For this exercise I calculated the maximum shift of a host atom and defect formation energy of 20 point defects in crystals that contain tin with PBE, running GPAW 26.7.0, and collected the results in the table below.

| crystal | crystal structure | defect | max. shift of a host atom (Å) | defect formation energy (eV) |
|---|---|---|---|---|
| ZrSn3S8 | R-3m | Zr interstitial, cell of 25 atoms | 3.58 | −4.0 |
| Si11Sn | Cm | Sn-on-Si antisite (site 7 of 11), cell of 36 atoms | 0.20 | −1.1 |
| HfSn3C4 | P-43m | O interstitial, cell of 33 atoms | 0.48 | −0.9 |
| Ge2Sn | P-6m2 | Ge-on-Sn antisite (next to 3 Ge and 1 Sn), cell of 36 atoms | 0.14 | −0.1 |
| Si5SnC6 | P3m1 | C vacancy (site 3 of 6), cell of 47 atoms | 0.12 | −0.1 |
| Ge7Sn | P3m1 | Ge-on-Sn antisite, +3% biaxial strain in the (0001) plane, cell of 32 atoms | 0.13 | 0.0 |
| Si2GeSn | P3m1 | Si-on-Ge antisite, cell of 36 atoms | 0.05 | 0.1 |
| SiGe2Sn | Cm | Sn-on-Ge antisite (site 2 of 4), cell of 32 atoms | 0.14 | 0.3 |
| MgCu2SnTe4 | I-4 | Cu vacancy (site 2 of 2), cell of 31 atoms | 0.13 | 0.5 |
| AgSn2 | fluorite | Sn interstitial, cell of 25 atoms | 3.38 | 0.9 |
| SnGeSiC | P3m1 | Sn-on-Ge antisite, cell of 36 atoms | 0.14 | 1.0 |
| Sn2Pb3SeS4 | Cm | Pb vacancy (site 2 of 3), cell of 29 atoms | 0.29 | 1.5 |
| SiGe6Sn3 | R3m | Sn vacancy (site 3 of 3), cell of 29 atoms | 0.52 | 1.9 |
| Cu2ZnSnS4 | I-4 | Zn vacancy, cell of 31 atoms | 0.10 | 2.1 |
| TiNiSn | half-Heusler | Ni vacancy, cell of 23 atoms | 0.08 | 2.2 |
| Cu2HgSnS4 | I-42m | S-on-Sn antisite, cell of 32 atoms | 0.28 | 2.9 |
| Ca2SnPCl3 | P4/mmm | Cu interstitial, cell of 29 atoms | 0.38 | 3.0 |
| GeSnO4 | Cmmm | O vacancy (next to 2 Ge and 1 Sn), cell of 23 atoms | 0.76 | 3.6 |
| SiSn3O8 | Cmmm | O vacancy (next to 1 Si), cell of 23 atoms | 0.64 | 3.6 |
| Si2SnC3 | P3m1 | Sn vacancy (site 2 of 2), cell of 35 atoms | 0.17 | 4.7 |

Defect formation energy does not follow maximum shift of a host atom here in any way I can make out. No crystal in the table has a maximum shift of a host atom above that of the Zr interstitial in ZrSn3S8 (3.58 Å) or below that of the Si-on-Ge antisite in Si2GeSn (0.05 Å). For the defect energies, the defects are neutral and any atom added or removed is exchanged with its pure element.